## Results for crystals of space group P3m1 that contain sulfur: Poisson's ratio, volume per atom, elastic constant C11 and elastic constant C33

This table gives the Poisson's ratio, volume per atom, elastic constant C11 and elastic constant C33 of 12 crystals of space group P3m1 that contain sulfur as calculated with PET-MAD-S 1.6+D3(BJ) in UPET.

```json
[
  {"crystal": "GeSnSe3S", "Poisson's ratio": 0.3064, "volume per atom (Å³)": 23.68, "C11 (GPa)": 108, "C33 (GPa)": 41.4},
  {"crystal": "Ga2In2SeS3", "Poisson's ratio": 0.2666, "volume per atom (Å³)": 24.54, "C11 (GPa)": 91, "C33 (GPa)": 41.9},
  {"crystal": "Zr4SeS7", "Poisson's ratio": 0.2339, "volume per atom (Å³)": 23.05, "C11 (GPa)": 136, "C33 (GPa)": 42.3},
  {"crystal": "Al8Te2Se3S3", "Poisson's ratio": 0.2973, "volume per atom (Å³)": 25.13, "C11 (GPa)": 95, "C33 (GPa)": 42.9},
  {"crystal": "Cd2TeS", "Poisson's ratio": 0.3664, "volume per atom (Å³)": 29.47, "C11 (GPa)": 70, "C33 (GPa)": 79.6},
  {"crystal": "Hg3SeS2", "Poisson's ratio": 0.3951, "volume per atom (Å³)": 26.85, "C11 (GPa)": 70, "C33 (GPa)": 82.8},
  {"crystal": "Hg2TeS", "Poisson's ratio": 0.3720, "volume per atom (Å³)": 30.14, "C11 (GPa)": 63, "C33 (GPa)": 83.5},
  {"crystal": "Cd4Hg2TeS5", "Poisson's ratio": 0.3894, "volume per atom (Å³)": 26.58, "C11 (GPa)": 80, "C33 (GPa)": 84.6},
  {"crystal": "Cd6SeS5", "Poisson's ratio": 0.3921, "volume per atom (Å³)": 25.50, "C11 (GPa)": 81, "C33 (GPa)": 90.4},
  {"crystal": "Zn4Hg4Te5S3", "Poisson's ratio": 0.3425, "volume per atom (Å³)": 27.80, "C11 (GPa)": 70, "C33 (GPa)": 102.1},
  {"crystal": "Zn2TeS", "Poisson's ratio": 0.3007, "volume per atom (Å³)": 23.53, "C11 (GPa)": 99, "C33 (GPa)": 121.1},
  {"crystal": "In2CS", "Poisson's ratio": 0.3169, "volume per atom (Å³)": 20.62, "C11 (GPa)": 146, "C33 (GPa)": 137.3}
]
```

Crystals with a larger volume per atom tend to have a lower elastic constant C11. The volume per atom of GeSnSe3S is larger than that of Zn2TeS, 23.68 Å³ compared with 23.53 Å³, and still its elastic constant C11 is higher: 108 GPa for GeSnSe3S, 99 GPa for Zn2TeS. It should be kept in mind that some of these crystals exist only on paper, and calculations like these do not show whether they can be made.